## Results for crystals that contain chromium: mean nearest-neighbour distance and maximum atomic spin moment

Using GPAW with r2SCAN, we calculated the mean nearest-neighbour distance and maximum atomic spin moment of 14 crystals that contain chromium. The table summarizes the values.

| crystal | structure | mean nearest-neighbour distance (Å) | max. spin moment of an atom (μB) |
|---|---|---|---|
| CrWO6 | P4/mmm | 1.8263 | 1.017 |
| TaCrN2 | P3m1 | 1.9299 | 2.069 |
| NbCrN2 | P3m1 | 1.9317 | 2.082 |
| TaNb2Cr3N6 | P31m | 1.9317 | 2.086 |
| VCrO3 | R3c | 1.9715 | 2.804 |
| TaCrWN3 | P3m1 | 2.1155 | 1.907 |
| HfCrN2 | P-3m1 | 2.1756 | 2.404 |
| Ti2Cr2CuAgS8 | Imm2 | 2.3610 | 2.774 |
| Cr2HgS4 | spinel | 2.4370 | 2.841 |
| CrFeNiPt | Pmm2 | 2.5133 | 3.113 |
| CrBr2 | rutile | 2.5394 | 3.534 |
| CrRu2Si | Heusler | 2.5517 | 2.130 |
| Li2CrSe2 | P-4m2 | 2.5573 | 3.485 |
| CrRh3 | Cu3Au type | 2.6894 | 2.683 |

In most cases, a larger maximum atomic spin moment goes together with a larger mean nearest-neighbour distance. Comparing VCrO3 with CrRu2Si shows an exception. The maximum atomic spin moment of VCrO3 is larger (2.804 μB against 2.130 μB), while its mean nearest-neighbour distance is smaller (1.9715 Å against 2.5517 Å).

The mean nearest-neighbour distance ranges from 1.8263 Å for CrWO6 to 2.6894 Å for CrRh3. The maximum atomic spin moment of VCrO3 (2.804 μB) is close to that of Cr2HgS4 (2.841 μB), but the mean nearest-neighbour distance is clearly different, at 1.9715 Å against 2.4370 Å.